## Crystals that contain calcium: maximum zone-centre phonon frequency without LO shift, Debye temperature and elastic constant C12

This entry collects 11 crystals that contain calcium. For each one, the maximum zone-centre phonon frequency without LO shift, Debye temperature and elastic constant C12 were calculated with PET-OMAD-S, and the runs were done in UPET.

```json
[
  {"crystal": "CaMoSe4 (I4_1/a)", "max. phonon at Γ, no LO shift (cm⁻¹)": 343, "elastic Debye temperature (K)": 172.60, "C12 (GPa)": 30.73},
  {"crystal": "BaCaPd4Sb4 (I4/mmm)", "max. phonon at Γ, no LO shift (cm⁻¹)": 202, "elastic Debye temperature (K)": 210.36, "C12 (GPa)": 52.92},
  {"crystal": "CaAl2Se4 (I-4)", "max. phonon at Γ, no LO shift (cm⁻¹)": 382, "elastic Debye temperature (K)": 214.12, "C12 (GPa)": 17.47},
  {"crystal": "Ca2Ge (antifluorite)", "max. phonon at Γ, no LO shift (cm⁻¹)": 182, "elastic Debye temperature (K)": 270.48, "C12 (GPa)": 15.57},
  {"crystal": "Ca2Sb (I4/mmm)", "max. phonon at Γ, no LO shift (cm⁻¹)": 224, "elastic Debye temperature (K)": 283.86, "C12 (GPa)": 15.80},
  {"crystal": "BaCaPd4P4 (I4/mmm)", "max. phonon at Γ, no LO shift (cm⁻¹)": 354, "elastic Debye temperature (K)": 328.75, "C12 (GPa)": 77.30},
  {"crystal": "Ca2CdSnS4 (P4/mmm)", "max. phonon at Γ, no LO shift (cm⁻¹)": 257, "elastic Debye temperature (K)": 331.99, "C12 (GPa)": 23.64},
  {"crystal": "Ca2MgSe3 (P-3m1)", "max. phonon at Γ, no LO shift (cm⁻¹)": 285, "elastic Debye temperature (K)": 332.90, "C12 (GPa)": 30.17},
  {"crystal": "Ca2MgS3 (P-3m1)", "max. phonon at Γ, no LO shift (cm⁻¹)": 341, "elastic Debye temperature (K)": 468.02, "C12 (GPa)": 36.81},
  {"crystal": "CaSi2 (I4_1/amd)", "max. phonon at Γ, no LO shift (cm⁻¹)": 478, "elastic Debye temperature (K)": 470.06, "C12 (GPa)": 22.77},
  {"crystal": "CaH2 (fluorite)", "max. phonon at Γ, no LO shift (cm⁻¹)": 957, "elastic Debye temperature (K)": 598.49, "C12 (GPa)": 23.12}
]
```

There is no clear trend linking the maximum zone-centre phonon frequency without LO shift to the elastic constant C12 in this set. The highest elastic constant C12 in the table belongs to BaCaPd4P4, at 77.30 GPa. At the other end, Ca2Ge has the lowest elastic constant C12, at 15.57 GPa.